**Formation energy, volume per atom, minimum direct gap and density of crystals of three elements**

This table gives formation energy, volume per atom, minimum direct gap and density for 9 crystals of three elements. Calculations done in the unnamed code at the r2SCAN+D4 level.

\begin{tabular}{lrrrr}
\hline
crystal & formation energy (eV/atom) & volume per atom (Å³) & minimum direct gap (eV) & density (g/cm³) \\
\hline
Th2CeO6 (Immm) & -4.0844 & 14.2 & 2.19 & 9.1 \\
RbPF6 (R-3) & -3.0479 & 13.9 & 8.66 & 3.4 \\
Na2SO4 (Fddd) & -2.0147 & 12.3 & 6.03 & 2.7 \\
LiBeN (P2\_1/c) & -1.0312 & 8.3 & 3.47 & 2.0 \\
In5As2P3 (R3m) & -0.3663 & 26.6 & 0.61 & 5.1 \\
Ga4SbAs3 (Cm) & -0.3525 & 23.9 & 0.52 & 5.4 \\
BaLi2Si4 (Ima2) & -0.2385 & 23.2 & 1.28 & 2.7 \\
BaNa2Si4 (Ima2) & -0.2235 & 26.0 & 1.41 & 2.7 \\
H8C13S (P2/c) & -0.0210 & 10.3 & 2.66 & 1.4 \\
\hline
\end{tabular}

RbPF6 has the largest minimum direct gap in the table, 8.66 eV. Ga4SbAs3 has the smallest, 0.52 eV. Minimum direct gap and volume per atom tend to move in opposite directions here. There are exceptions. One case that does not fit: RbPF6 against LiBeN. The minimum direct gap of RbPF6 is larger (8.66 eV against 3.47 eV). Its volume per atom is larger (13.9 Å³ against 8.3 Å³).